## Calculated Fermi velocity and density of states near the Fermi level for crystals of two elements

We calculate the Fermi velocity and density of states near the Fermi level of 11 crystals of two elements with HSE12s in VASP 6.6.1 and collect the values in the table below. We take the crystal structures from an earlier relaxation with r2SCAN.

```
crystal  structure  mean Fermi velocity (×10⁵ m/s)  DOS within 0.2 eV of the Fermi level (states/eV per atom)
CuPd     CsCl type                            11.7                                                      0.172
HgO      rock salt                             3.5                                                      0.219
NbB2        P6/mmm                             9.8                                                      0.290
MoP        WC type                             7.7                                                      0.307
MoP      NiAs type                             7.6                                                      0.333
AuPd     CsCl type                             7.1                                                      0.371
HgSe     rock salt                             6.5                                                      0.389
InSb          C2/m                            12.4                                                      0.470
AuPt     CsCl type                             6.4                                                      0.522
VMo      CsCl type                             8.3                                                      0.524
TiRh        P4/mmm                             5.5                                                      0.780
```

The Fermi velocity ranges from 3.5 ×10⁵ m/s for HgO to 12.4 ×10⁵ m/s for InSb. The Fermi velocity and the density of states near the Fermi level show no clear relation in this table.